# Calculated band gaps of crystals that contain hydrogen

This table holds the band gaps for 12 crystals that contain hydrogen. None of it is measured: the numbers were computed with LAK, using VASP 6.6.1. The atomic positions and cell shapes used here were obtained earlier with r2SCAN. Unlike the other columns, the mean atomic mass is simply worked out from the formula.

```
crystal    structure  mean atomic mass (u)  band gap (eV)
PbHBrO          Pnma                  76.0            3.8
HgPb2H6       I4/mmm                  69.0            0.0
Ba2H3Se6N      P-62m                  63.8            0.4
Ba2HgH6       I4/mmm                  53.5            0.8
SrGaSiH         P3m1                  46.6            0.9
CaGaGeH         P3m1                  45.9            0.8
SrGa2H2        P-3m1                  45.8            0.0
HfV2H4        I4_1/a                  40.6            0.0
CaGa2H2        P-3m1                  36.3            0.0
NaTeHO4       P2_1/c                  30.8            3.1
CaMgHN            C2                  19.8            2.8
Li4HN         I4_1/a                   7.1            2.6
```

For the 4 entries that contain gallium, the mean band gap comes to 0.4 eV. For all other entries it is 1.7 eV. Knowing the band gap of a crystal here does not tell you much about its mean atomic mass. Calculations of this kind do not tell us whether all of these crystals can be made, and some of them exist only on paper.